The table below holds the band gaps of 11 crystals of space group P2_1/c, obtained from r2SCAN+rVV10 calculations performed in VASP 6.6.1. All structures had been relaxed with r2SCAN+D3(BJ) prior to these calculations. Mean atomic masses follow from the composition and are not outputs of the calculations.

| crystal | mean atomic mass (u) | band gap (eV) |
|---|---|---|
| InTeI | 123 | 1.32 |
| ZrSe2 | 83 | 0.61 |
| Hg2MoO4 | 80 | 2.10 |
| Se | 79 | 1.48 |
| AuCl3 | 76 | 1.38 |
| SiBr4 | 70 | 4.62 |
| AsS | 53 | 1.77 |
| ZnSnN2 | 53 | 0.46 |
| TeH3CCl3 | 31 | 3.32 |
| H3SeC4 | 16 | 2.46 |
| H10C14SNO | 9 | 1.30 |

No consistent trend connects the mean atomic mass with the band gap here.